Crystals that contain aluminium compared by band gaps

The table lists the band gaps of 15 crystals that contain aluminium, calculated with revPBE+D3(BJ) in Quantum ESPRESSO 7.5. Before these calculations, the structures were relaxed with PBE. Unlike the other columns, the mean atomic mass comes directly from the formula.

| crystal | band gap (eV) | mean atomic mass (u) |
|---|---|---|
| Al2O3 (R-3c) | 6.0 | 20 |
| GaAl3N4 (P6_3mc) | 3.5 | 26 |
| AlGaO3 (C2/m) | 3.1 | 29 |
| AlGa3Cu4O8 (P-3m1) | 1.0 | 39 |
| Al2AsP (P2_13) | 0.7 | 40 |
| Al3As2P (I-4m2) | 1.5 | 44 |
| AlGa2In2N5 (C222_1) | 0.7 | 47 |
| Al3InAs2N2 (P3m1) | 0.0 | 47 |
| Li6AlIn5 (P3m1) | 0.0 | 54 |
| AlBiO3 (Pmm2) | 0.0 | 57 |
| GaAlAs2 (P-4m2) | 0.9 | 62 |
| Al3Sb2As (P3m1) | 0.4 | 67 |
| AlSb (wurtzite) | 1.0 | 74 |
| AlInBiP (P3m1) | 0.0 | 95 |
| InAlSb2 (P-4m2) | 0.3 | 96 |

On the whole, the band gap is smaller where the mean atomic mass is higher. AlSb and Al3InAs2N2 go against this: AlSb has the higher mean atomic mass (74 u against 47 u), yet its band gap is larger (1.0 eV against 0.0 eV). The mean band gap is 2.5 eV over the 4 crystals that contain oxygen and 0.8 eV over the remainder.